Minimum direct gap, ionisation energy and electron affinity of films with (001) faces

VASP 6.6.1 calculations with MS2 gave the minimum direct gap, ionisation energy and electron affinity of the 9 films with (001) faces in the table. Relaxation of the structures had been done earlier, with r2SCAN.

| crystal | crystal structure | film | minimum direct gap (eV) | ionisation energy (eV) | electron affinity (eV) |
|---|---|---|---|---|---|
| TaVO5(001) | P2_1/m | 12.4 Å | 1.0 | 5.99 | 5.241 |
| GeSnO4(001) | I4_1/a | 8.0 Å | 1.7 | 8.07 | 6.434 |
| ZnWO4(001) | P2/c | 12.3 Å | 3.1 | 7.85 | 4.984 |
| Ta2O5(001) | C2/c | 8.0 Å | 3.2 | 8.48 | 5.284 |
| HfO2(001) | Pbca | 15.1 Å | 3.7 | 7.32 | 3.774 |
| BiPO4(001) | Cmcm | 10.8 Å | 4.2 | 7.35 | 3.253 |
| CaI2(001) | Pnnm | 13.7 Å | 4.2 | 6.35 | 2.137 |
| ZrGeO4(001) | I4_1/a | 5.3 Å | 4.2 | 7.53 | 3.488 |
| RbCl(001) | rock salt | 6.7 Å | 5.3 | 6.18 | 0.884 |

A larger electron affinity generally goes with a smaller minimum direct gap here, though not in every case. The tendency fails for GeSnO4(001) compared with TaVO5(001). Its electron affinity is larger (6.434 eV against 5.241 eV), but its minimum direct gap is larger (1.7 eV against 1.0 eV). With almost equal electron affinities, 5.241 eV for TaVO5(001) and 5.284 eV for Ta2O5(001), the two crystals still differ clearly in minimum direct gap: 1.0 eV against 3.2 eV. The electron affinity ranges from 0.884 eV for RbCl(001) to 6.434 eV for GeSnO4(001).